**Computed work function, net spin moment per atom, surface energy and density of states near the Fermi level for films that contain copper**

This table gives calculated values, not measured ones: the work function, net spin moment per atom, surface energy and density of states near the Fermi level of 11 films that contain copper, obtained with PBEsol in VASP.

| crystal | crystal structure | film | work function (eV) | net moment per atom (μB) | surface energy (J/m²) | DOS within 0.2 eV of the Fermi level (states/eV per atom) |
|---|---|---|---|---|---|---|
| CuRu3(111) | Cu3Au type | 8.6 Å | 5.2 | 0.246 | 2.160 | 1.651 |
| Co2Ni2Cu(10-11) | R-3m | 6.4 Å | 4.7 | 0.956 | 2.645 | 1.301 |
| Co6Cu(11-20) | R-3m | 3.7 Å | 4.5 | 1.526 | 2.742 | 1.293 |
| NiCu(100) | C2/m | 8.1 Å | 5.2 | 0.129 | 1.955 | 1.160 |
| AlCoCu(110) | I4mm | 6.0 Å | 4.8 | 0.277 | 2.017 | 1.041 |
| NiCu2Pt(010) | Cm | 6.6 Å | 4.8 | 0.141 | 2.142 | 0.970 |
| CoCu(001) | P2/m | 14.2 Å | 5.0 | 0.801 | 1.952 | 0.965 |
| Mn2AlCu(110) | Pmmm | 6.4 Å | 4.6 | 1.619 | 1.889 | 0.863 |
| CoCu4(100) | C2/m | 10.9 Å | 4.8 | 0.287 | 2.051 | 0.818 |
| MnAlCdCu(110) | P4mm | 4.0 Å | 4.4 | 0.821 | 1.436 | 0.805 |
| CoCu3(11-20) | R-3m | 3.7 Å | 4.5 | 0.438 | 2.087 | 0.644 |

A larger net spin moment per atom tends to go with a smaller work function in this table. Mn2AlCu(110) departs from this tendency: its net spin moment per atom is larger than that of MnAlCdCu(110) (1.619 μB against 0.821 μB), yet its work function is larger (4.6 eV against 4.4 eV). Mn2AlCu(110) has the largest net spin moment per atom in the table, at 1.619 μB, and NiCu(100) the smallest, at 0.129 μB.